Calculated minimum optical phonon frequency, density and maximum zone-centre phonon frequency without LO shift for crystals of space group P4/mbm

The table below lists minimum optical phonon frequency, density and maximum zone-centre phonon frequency without LO shift for 9 crystals of space group P4/mbm, calculated with PBEsol in VASP 6.6.1.

```
crystal   min. optical phonon at Γ (cm⁻¹)  density (g/cm³)  max. phonon at Γ, no LO shift (cm⁻¹)
SrHfO3                                 46              7.7                                795.87
Ta3Be2                                107             13.5                                676.32
Al2Mo3                                 67              7.6                                492.53
Zr2TiSi2                              126              5.5                                429.61
Ti2PdSi2                              111              5.9                                478.46
SrZrO3                                 21              5.5                                763.30
LiLa2Rh2                               31              7.4                                283.65
Ti2TaSi2                               88              7.4                                478.56
LiTaO3                               −195              6.9                                897.71
```

With a density of 7.7 g/cm³, SrHfO3 is close to Al2Mo3 (7.6 g/cm³). The maximum zone-centre phonon frequency without LO shift of the two is nonetheless quite different, 795.87 cm⁻¹ for SrHfO3 and 492.53 cm⁻¹ for Al2Mo3. No clear connection between the density and the maximum zone-centre phonon frequency without LO shift is apparent in these data. The mean density is 9.3 g/cm³ among the 3 crystals that contain tantalum and 6.6 g/cm³ among the remainder. A remark on the table that follows: imaginary phonon frequencies are recorded as negative numbers. Their presence means that the structure is unstable in the form considered.